## A computational survey of lattice parameter b and lattice parameter a in crystals of space group P-1 that contain molybdenum

Using UPET at the PET-OMat-S level, we have calculated the lattice parameter b and lattice parameter a of 9 crystals of space group P-1 that contain molybdenum. The results are collected in the table below. These calculations give no indication of whether each crystal can be synthesised, and some of them have so far been proposed only on paper.

| crystal | b (Å) | a (Å) |
|---|---|---|
| TaNbMo2O8 | 5.1364 | 5.14 |
| WMo3 | 5.2515 | 5.25 |
| TaW12Mo | 5.2939 | 5.29 |
| WMoO6 | 5.4028 | 5.36 |
| TiTa8NbMo2 | 5.4525 | 5.44 |
| Li2CuMo2O8 | 5.4775 | 5.10 |
| Ir2WMoO8 | 5.6294 | 4.65 |
| Mo6PbSe4S4 | 6.8172 | 6.64 |
| TiAl12WMo2 | 7.3216 | 5.00 |

For the crystals listed, knowledge of the lattice parameter b gives little indication of the lattice parameter a. TiAl12WMo2 shows the largest lattice parameter b of the set (7.3216 Å). At the other end lies TaNbMo2O8, with 5.1364 Å. A mean lattice parameter b of 5.2943 Å is obtained for the 3 crystals that contain tantalum, as opposed to 5.9833 Å for the rest of the set.